Calculated maximum gap near the Fermi level and maximum atomic spin moment for point defects in crystals that contain germanium

Here you will find 7 point defects in crystals that contain germanium, each with its maximum gap near the Fermi level and maximum atomic spin moment as calculated in GPAW at the r2SCAN level.

```
crystal     crystal structure                                      defect  max. gap near the Fermi level (eV)  max. spin moment of an atom (μB)
Mg2SiGeN4                 I-4  Mg vacancy (site 2 of 2), cell of 39 atoms                                 3.0                              0.16
Zr3Ge3N8                   C2                  Al-doped, cell of 28 atoms                                 1.9                              0.07
Ge3N4                   I-43d                   C-doped, cell of 28 atoms                                 1.6                              0.27
Ba2ZnGe2O7            P-42_1m                  Sb-doped, cell of 24 atoms                                 1.6                              0.16
Ge2SiN4                 I-42d                   V-doped, cell of 28 atoms                                 1.3                              0.94
Si2GeN4                    P1  N vacancy (site 6 of 16), cell of 27 atoms                                 1.1                              0.24
GeTe                      R3m                   V-doped, cell of 32 atoms                                 0.6                              2.51
```

Looking at the maximum gap near the Fermi level, V-doped GeTe is at the low end of the table with 0.6 eV and the Mg vacancy in Mg2SiGeN4 at the high end with 3.0 eV. In general, where the maximum atomic spin moment is larger, the maximum gap near the Fermi level is smaller, with some exceptions. The Mg vacancy in Mg2SiGeN4 does not fit this tendency. Its maximum atomic spin moment is larger than that of Al-doped Zr3Ge3N8 (0.16 μB against 0.07 μB), yet its maximum gap near the Fermi level is larger (3.0 eV against 1.9 eV).